Crystals that contain zinc: calculated mean nearest-neighbour distance and effective hole mass

We consider 9 crystals that contain zinc. Their mean nearest-neighbour distance and effective hole mass were calculated at the r2SCAN level with the unnamed plane-wave code and are listed in the table.

```
crystal       structure  mean nearest-neighbour distance (Å)  hole mass (mₑ)
ZnSnSbP              Cc                               2.4866            0.10
ZnSiSb2           I-42d                               2.6049            0.12
Zn2Sn2SbP3           C2                               2.4497            0.13
ZnSiSbAs     I2_12_12_1                               2.4663            0.14
Zn2Si2SbAs3          C2                               2.4153            0.16
ZnSe             P6_3mc                               2.4528            0.30
Zn6Se5S            P31m                               2.4041            0.36
ZnO              P6_3mc                               1.9708            0.53
CaZnC2O6            R-3                               1.4751            2.29
```

Of all entries, ZnSiSb2 shows the largest mean nearest-neighbour distance and CaZnC2O6 the smallest, at 2.6049 Å and 1.4751 Å respectively. Crystals with a larger effective hole mass tend to have a smaller mean nearest-neighbour distance, although the trend is not strict. Compared with ZnSnSbP, ZnSiSb2 has a larger effective hole mass (0.12 mₑ versus 0.10 mₑ) but a mean nearest-neighbour distance that is larger (2.6049 Å versus 2.4866 Å), contrary to the general tendency.